# Elastic constant C13, elastic constant C12, transverse speed of sound and longitudinal speed of sound calculated for crystals of 5 elements

We report here the elastic constant C13, elastic constant C12, transverse speed of sound and longitudinal speed of sound of 14 crystals of 5 elements, as calculated at the MACE-MPA-0+D3(BJ) level in MACE 0.3.16.

| crystal | C13 (GPa) | C12 (GPa) | transverse speed of sound (km/s) | longitudinal speed of sound (km/s) |
|---|---|---|---|---|
| Zn2Cd2TeSe2S (P3m1) | 34.8 | 41.8 | 1.77 | 3.71 |
| Na2InH4ClO4 (P4/nmm) | 25.7 | 23.4 | 1.99 | 4.00 |
| Na2GaH4ClO4 (P4/nmm) | 25.0 | 20.1 | 2.31 | 4.36 |
| Na2ScH4ClO4 (P4/nmm) | 26.7 | 26.9 | 2.02 | 4.45 |
| BaNa2MgN2O8 (P-3) | 38.1 | 74.2 | 3.10 | 5.56 |
| BaSr2Si6N2O12 (P-3) | 29.9 | 55.4 | 3.10 | 5.60 |
| ZrSiGePbO8 (I-4) | 123.3 | 156.5 | 3.19 | 6.38 |
| Mg3ZnSi2Sn2O12 (R3) | 75.5 | 133.9 | 3.88 | 7.20 |
| BaSr2Ti4PbO12 (P4/mmm) | 113.1 | 99.7 | 4.15 | 7.24 |
| ZrHfSiGeO8 (I-4m2) | 143.6 | 77.2 | 3.81 | 7.36 |
| Sc3Al2Ga2InO12 (R3) | 100.5 | 160.6 | 4.18 | 7.62 |
| Sc4Al2GaInO12 (R3) | 107.2 | 154.8 | 4.33 | 7.95 |
| Al2AsCNO (R-3m) | 108.0 | 144.2 | 4.08 | 7.99 |
| YAl2CNO (R-3m) | 80.1 | 111.4 | 5.07 | 8.52 |

Crystals with a higher transverse speed of sound generally have a higher longitudinal speed of sound as well. The comparison of Sc3Al2Ga2InO12 with Al2AsCNO runs counter to this trend. Although Sc3Al2Ga2InO12 has the higher transverse speed of sound of the two (4.18 km/s against 4.08 km/s), its longitudinal speed of sound is lower (7.62 km/s against 7.99 km/s).